For 7 films that contain carbon I have computed the mean nearest-neighbour distance and work function with r2SCAN, using the unnamed plane-wave code. The results are collected in the table below.

<table>
<tr><th>crystal</th><th>crystal structure</th><th>film</th><th>mean nearest-neighbour distance (Å)</th><th>work function (eV)</th></tr>
<tr><td>Ta4Nb2SiC5(100)</td><td>–</td><td>10 Å, Nb at the surface</td><td>2.16</td><td>3.618</td></tr>
<tr><td>ScNbC2(11-20)</td><td>R-3m</td><td>9.6 Å</td><td>2.12</td><td>3.441</td></tr>
<tr><td>Ti2CN(110)</td><td>P4/mmm</td><td>12.9 Å</td><td>2.09</td><td>3.478</td></tr>
<tr><td>HfMoCN(11-20)</td><td>P3m1</td><td>5.9 Å</td><td>2.07</td><td>3.971</td></tr>
<tr><td>TiTaCN(11-20)</td><td>R3m</td><td>6.1 Å</td><td>2.05</td><td>3.775</td></tr>
<tr><td>Ti2Nb3Si5C10(11-20)</td><td>–</td><td>8 Å, Ti at the surface</td><td>1.90</td><td>3.808</td></tr>
<tr><td>MoSiC2(11-20)</td><td>P6_3mc</td><td>6.1 Å</td><td>1.86</td><td>4.772</td></tr>
</table>

The largest work function in the table belongs to MoSiC2(11-20) and the smallest to ScNbC2(11-20). By and large, mean nearest-neighbour distance and work function run against each other in this table. A counterexample: Ta4Nb2SiC5(100) (mean nearest-neighbour distance 2.16 Å, work function 3.618 eV) and ScNbC2(11-20) (mean nearest-neighbour distance 2.12 Å, work function 3.441 eV). The mean nearest-neighbour distance of Ta4Nb2SiC5(100) is larger, yet its work function is larger. I have separated the 3 crystals that contain silicon from the rest. Their mean work function is 4.066 eV, against 3.666 eV for the others.